## Calculated density and net spin moment per atom of crystals of two elements

For 8 crystals of two elements, the density and net spin moment per atom were calculated with optB86b-vdW using VASP 6.6.1, and the values are given below. Unlike the other columns, the mean atomic mass follows directly from the formula.

| crystal | density (g/cm³) | net moment per atom (μB) | mean atomic mass (u) |
|---|---|---|---|
| CrN (I4/mmm) | 6.292 | 0.000 | 33 |
| FeN (I4/mmm) | 7.029 | 0.000 | 35 |
| Mn3Al (I4/mmm) | 6.581 | 0.350 | 48 |
| ZnCo (WC type) | 8.674 | 0.624 | 62 |
| CoO (rock salt) | 6.798 | 1.273 | 37 |
| Co2Ni (P4/nmm) | 9.239 | 1.285 | 59 |
| MnPt (CsCl type) | 13.970 | 2.220 | 125 |
| MnPd (CsCl type) | 9.077 | 2.222 | 81 |

A tendency is seen for the net spin moment per atom to rise with the mean atomic mass: a higher mean atomic mass mostly goes with a larger net spin moment per atom. One exception is given by Mn3Al, whose mean atomic mass (48 u) is higher than that of CoO (37 u) while its net spin moment per atom (0.350 μB) is smaller than that of CoO (1.273 μB). Averaged over the 3 crystals that contain manganese, the net spin moment per atom is 1.597 μB, while the remaining crystals average 0.636 μB.